## Films that contain selenium: calculated electron affinity, ionisation energy and band gap

For 16 films that contain selenium, the electron affinity, ionisation energy and band gap were calculated with HSEsol. The program used was VASP. The table below shows the results. All structures had first been relaxed with PBEsol. The properties were then calculated with another method.

| crystal | crystal structure | film | electron affinity (eV) | ionisation energy (eV) | band gap (eV) |
|---|---|---|---|---|---|
| Zn3SeS2(11-20) | P3m1 | 7.7 Å | 3.3 | 6.646 | 3.383 |
| Zn2TeSe(11-20) | P3m1 | 8.3 Å | 3.3 | 6.104 | 2.832 |
| CdPbTeSe(11-20) | R3m | 4.3 Å | 3.4 | 5.546 | 2.157 |
| Cd3TeSe2(11-20) | P3m1 | 4.4 Å | 3.4 | 6.173 | 2.728 |
| ZnSe(10-10) | wurtzite | 10.3 Å | 3.6 | 6.324 | 2.756 |
| Ge3TeSeS(010) | Cm | 4.0 Å | 3.8 | 5.336 | 1.496 |
| Sn2TeSe(11-20) | R-3m | 8.7 Å | 3.9 | 4.798 | 0.900 |
| Ag2Se(100) | P2_12_12_1 | 4.5 Å | 4.0 | 6.118 | 2.079 |
| Zn2Hg2SeS3(11-20) | – | 8 Å, Se at the surface | 4.1 | 6.355 | 2.294 |
| ZnHg2Te2Se(100) | Imm2 | 6.6 Å | 4.1 | 5.549 | 1.474 |
| CdHgTeSe(11-20) | R3m | 8.9 Å | 4.1 | 5.789 | 1.682 |
| Cd2HgSeS2(11-20) | P3m1 | 8.4 Å | 4.3 | 6.340 | 2.057 |
| AgAuSe2(010) | – | 8 Å, Ag at the surface | 4.3 | 4.975 | 0.626 |
| CdHgSeS(11-20) | R3m | 8.5 Å | 4.4 | 6.240 | 1.817 |
| Hg2TeSe(110) | Pmc2_1 | 11.6 Å | 4.7 | 5.579 | 0.917 |
| GaCuSe2(110) | I-42d | 5.9 Å | 4.7 | 6.084 | 1.391 |

In general, the ionisation energy is higher where the band gap is larger, although there are exceptions. The tendency does not hold for Zn2TeSe(11-20) and Cd2HgSeS2(11-20). For Zn2TeSe(11-20), the band gap is 2.832 eV and the ionisation energy is 6.104 eV. For Cd2HgSeS2(11-20), they are 2.057 eV and 6.340 eV. So Zn2TeSe(11-20) has the larger band gap but the lower ionisation energy. Averaged over the 5 crystals that contain zinc, the band gap is 2.548 eV. Averaged over the rest, it is 1.623 eV.